Listed in the table are the band gap and effective hole mass of 7 crystals of space group C2/m, computed with GLLB-SC using the GPAW code. The structures themselves come from an earlier relaxation with rev-vdW-DF2, not from the method used for the properties. Do not mistake the mean atomic mass for a computed property, because it comes straight from the formula of each crystal.

```json
[
  {"crystal": "GeSnBi4Te8", "band gap (eV)": 0.8, "mean atomic mass (u)": 146, "hole mass (mₑ)": 0.11},
  {"crystal": "GeSnBi4Se8", "band gap (eV)": 0.7, "mean atomic mass (u)": 119, "hole mass (mₑ)": 0.21},
  {"crystal": "CdSnI2Br2", "band gap (eV)": 2.6, "mean atomic mass (u)": 107, "hole mass (mₑ)": 1.04},
  {"crystal": "PtSn3Se8", "band gap (eV)": 0.8, "mean atomic mass (u)": 99, "hole mass (mₑ)": 0.31},
  {"crystal": "GeSnBi4S8", "band gap (eV)": 1.2, "mean atomic mass (u)": 92, "hole mass (mₑ)": 0.56},
  {"crystal": "CdSn3O4", "band gap (eV)": 1.1, "mean atomic mass (u)": 67, "hole mass (mₑ)": 0.98},
  {"crystal": "FeTe2C2N2", "band gap (eV)": 1.4, "mean atomic mass (u)": 52, "hole mass (mₑ)": 1.38}
]
```

A larger effective hole mass and a larger band gap tend to go together in these crystals, even if not every crystal fits the pattern. One exception is worth pointing out: GeSnBi4Se8 has a larger effective hole mass than GeSnBi4Te8 (0.21 mₑ against 0.11 mₑ), but its band gap is smaller, 0.7 eV compared with 0.8 eV. Of all the crystals in the table, CdSnI2Br2 has the largest band gap, at 2.6 eV, and GeSnBi4Se8 the smallest band gap, at 0.7 eV.